The electronic permittivity and band gap of crystals that contain chlorine

The table covers 9 crystals that contain chlorine. Its columns give the electronic permittivity and band gap, as calculated with r2SCAN in the unnamed plane-wave code. The calculations used structures relaxed beforehand with PBEsol.

```
crystal         structure  electronic relative permittivity  band gap (eV)
AgCl            rock salt                               4.7          1.480
CsGeCl3               R3m                               4.4          1.638
Ca2NCl               R-3m                               4.3          2.669
LiAgCl2              Pmmn                               3.7          2.793
CsPbCl3               R3m                               3.6          2.326
NaAgCl2              Pmmn                               3.3          2.820
Na2Li2AgBr2Cl3       Imm2                               3.1          3.625
NaCl            rock salt                               2.4          5.984
Sr2ClF3               R3m                               2.3          6.642
```

The table shows a tendency. The larger the band gap, the lower the electronic permittivity, in most cases. The tendency does not hold for Ca2NCl and CsPbCl3. The band gap of Ca2NCl is larger: 2.669 eV against 2.326 eV. But its electronic permittivity is higher: 4.3 against 3.6.